# Band gap and bulk modulus for a set of crystals of two elements

I ran PBE+D4 calculations in the unnamed code for 11 crystals of two elements, and the table below gives the band gap and bulk modulus that came out of them. The mean atomic mass follows from the formula of each crystal and is not one of the calculated results.

| crystal | band gap (eV) | bulk modulus (GPa) | mean atomic mass (u) |
|---|---|---|---|
| PtAl2 (fluorite) | 0.00 | 140 | 83.0 |
| VN (rock salt) | 0.00 | 329 | 32.5 |
| NiSi2 (fluorite) | 0.00 | 160 | 38.3 |
| Sb2Te3 (tetradymite) | 0.09 | 40 | 125.3 |
| FeF2 (rutile) | 0.25 | 100 | 31.3 |
| CoSb3 (skutterudite) | 0.26 | 94 | 106.1 |
| GeO2 (rutile) | 1.44 | 211 | 34.9 |
| Na2O (antifluorite) | 1.95 | 46 | 20.7 |
| Li2Te (antifluorite) | 2.45 | 28 | 47.2 |
| Li2Se (antifluorite) | 2.95 | 36 | 31.0 |
| Li2O (antifluorite) | 5.03 | 82 | 10.0 |

The band gap tends to move opposite to the bulk modulus, in the sense that crystals whose bulk modulus is higher mostly have a smaller band gap. GeO2 and Sb2Te3 go against the trend. With a bulk modulus of 211 GPa, GeO2 lies above Sb2Te3 at 40 GPa, while its band gap is larger, at 1.44 eV against 0.09 eV. A further case is Li2O set against Li2Te. Even though the bulk modulus of Li2O (82 GPa) is higher than that of Li2Te (28 GPa), its band gap is larger, at 5.03 eV compared with 2.45 eV for Li2Te. VN comes out with the highest bulk modulus in the table (329 GPa), and Li2Te with the lowest bulk modulus (28 GPa). If you separate out the 4 crystals that have the antifluorite structure, their mean bulk modulus is 48 GPa, against 153 GPa for the remaining ones.